Using VASP, the minimum optical phonon frequency, Young's modulus and elastic constant C44 of the 15 crystals of space group R-3 collected in this table were computed with PBEsol.

| crystal | min. optical phonon at Γ (cm⁻¹) | Young's modulus (GPa) | C44 (GPa) |
|---|---|---|---|
| ScAl3O6 | 218.23 | 273.7 | 80.57 |
| Li8GeO6 | 204.57 | 167.8 | 84.18 |
| La2MnCdO6 | 96.99 | 101.3 | 26.01 |
| CsAlC2O6 | 71.60 | 83.5 | 16.99 |
| RbPF6 | 37.61 | 20.0 | 5.31 |
| LiAsCl6 | 77.94 | 21.7 | 7.97 |
| Na2MoSnO6 | 66.67 | 128.0 | 24.00 |
| KAlC2O6 | 125.30 | 95.0 | 21.34 |
| LiBiF6 | 97.92 | 35.3 | 20.52 |
| LaMg2TaO6 | 75.29 | 203.4 | 73.73 |
| MgTiO3 | 223.75 | 230.4 | 82.36 |
| SrSnB2O6 | 116.99 | 130.8 | 41.58 |
| LiNbO3 | 169.46 | 104.2 | 21.68 |
| La2ZrPbO6 | 76.50 | 115.9 | 38.63 |
| TiZnO3 | 138.42 | 162.1 | 39.62 |

In most cases, a higher elastic constant C44 goes together with a higher Young's modulus. This does not hold for Li8GeO6 compared with ScAl3O6. With a higher elastic constant C44, 84.18 GPa versus 80.57 GPa, Li8GeO6 nonetheless has a lower Young's modulus, 167.8 GPa versus 273.7 GPa. The 12 crystals that contain oxygen have a mean elastic constant C44 of 45.89 GPa, compared with 11.27 GPa for the rest. Of all entries, RbPF6 has the lowest elastic constant C44 at 5.31 GPa, whereas Li8GeO6 reaches 84.18 GPa, the highest elastic constant C44 listed.